For 10 crystals of space group R3, lattice parameter a, entropy at 298 K and Grüneisen parameter were computed. The method was PET-OMAD-S, and the program was UPET 0.3.1. The table shows the results. The mean atomic mass follows directly from the formula. It was not calculated.

```
crystal        mean atomic mass (u)  a (Å)  entropy at 298 K (J/(K·mol of atoms))  Grüneisen parameter at 300 K
Ba3Al3SiGe2H3                 55.78  7.487                                     27                          1.30
Sr3Ga3SiGe2H3                 54.03  7.242                                     28                          1.52
Ni4Si3Ge                      48.96  6.358                                     29                          2.29
TiCd2SnO6                     48.74  5.369                                     22                          1.46
Ba2SrAl3Si3H3                 44.21  7.391                                     24                          1.32
Li2TaNbO6                     38.37  5.199                                     18                          1.30
AlGa3O6                       33.21  4.948                                     15                          1.42
MgZnGe2O6                     33.09  4.969                                     16                          1.25
Mg2SiGeO6                     24.53  4.861                                     13                          1.27
Mg2TiSiO6                     22.06  4.919                                     13                          1.27
```

Crystals with a larger Grüneisen parameter mostly have a higher entropy at 298 K as well. AlGa3O6 and Ba3Al3SiGe2H3 break the trend. The Grüneisen parameter is larger for AlGa3O6 (1.42) than for Ba3Al3SiGe2H3 (1.30). The entropy at 298 K is lower for AlGa3O6 (15 J/(K·mol of atoms)) than for Ba3Al3SiGe2H3 (27 J/(K·mol of atoms)). The crystals that contain oxygen number 6. Their Grüneisen parameter is 1.33 on average, against 1.61 for the others. The Grüneisen parameter is largest for Ni4Si3Ge (2.29) and smallest for MgZnGe2O6 (1.25).